The table holds density of states near the Fermi level and work function for 9 films that contain ruthenium. The values come from PBE calculations run in SIESTA 5.4.2. Before these calculations, each structure was relaxed with PBEsol.

| crystal | crystal structure | film | DOS within 0.2 eV of the Fermi level (states/eV per atom) | work function (eV) |
|---|---|---|---|---|
| IrRu(10-10) | P-3m1 | 7.0 Å | 1.214 | 4.84 |
| NiPtRu2(010) | Cm | 5.3 Å | 1.532 | 4.59 |
| Al3CoRhRu(010) | Amm2 | 4.1 Å | 1.086 | 4.56 |
| Al2CoRu(110) | P4/mmm | 4.1 Å | 1.446 | 4.53 |
| Ru2Si(001) | Pnma | 7.4 Å | 0.954 | 4.50 |
| Ta2NbRu3(110) | P4/mmm | 4.3 Å | 1.203 | 3.99 |
| TaNbRu2(110) | P4/mmm | 4.3 Å | 1.138 | 3.96 |
| HfTiCuRu(110) | P4mm | 8.8 Å | 0.892 | 3.74 |
| TiCuRu2(110) | P4/mmm | 4.3 Å | 0.961 | 3.72 |

Crystals with a higher density of states near the Fermi level mostly have a larger work function as well. The tendency fails for Ta2NbRu3(110) and Al3CoRhRu(010). Although Ta2NbRu3(110) has the higher density of states near the Fermi level (1.203 states/eV per atom against 1.086 states/eV per atom), its work function is smaller (3.99 eV against 4.56 eV).

The trend fails for TaNbRu2(110) and Ru2Si(001) as well: although TaNbRu2(110) has the higher density of states near the Fermi level of the two (1.138 states/eV per atom, compared with 0.954 states/eV per atom for Ru2Si(001)), its work function of 3.96 eV is smaller than the 4.50 eV of Ru2Si(001). Work function ranges from 3.72 eV for TiCuRu2(110) to 4.84 eV for IrRu(10-10).